The table lists the gap between filled and empty levels and maximum shift of a host atom of 8 point defects in crystals that contain oxygen, calculated with PBEsol in GPAW.

```
crystal,crystal structure,defect,gap between filled and empty levels (eV),max. shift of a host atom (Å)
WO3,ReO3 type,"H interstitial, cell of 33 atoms",0.000,0.002
ZrHfO4,Pmmn,"Zr-on-Hf antisite, cell of 48 atoms",4.130,0.016
GeSn3O8,Cmmm,"Sn vacancy (site 1 of 2), cell of 23 atoms",0.000,0.113
GeSnO4,Cmmm,"Ge-on-Sn antisite, cell of 24 atoms",0.685,0.124
YNbO4,P2_1,"O vacancy (site 1 of 4), cell of 23 atoms",0.150,0.160
ZrO2,P4_2/nmc,"Zr vacancy, cell of 23 atoms",0.165,0.278
SiGeO4,P2_1,"O vacancy (site 2 of 4), cell of 23 atoms",3.912,0.374
TiO2,P4_2/mnm,"Ti vacancy, cell of 23 atoms",0.022,0.548
```

In this table, the gap between filled and empty levels and the maximum shift of a host atom show no clear relation.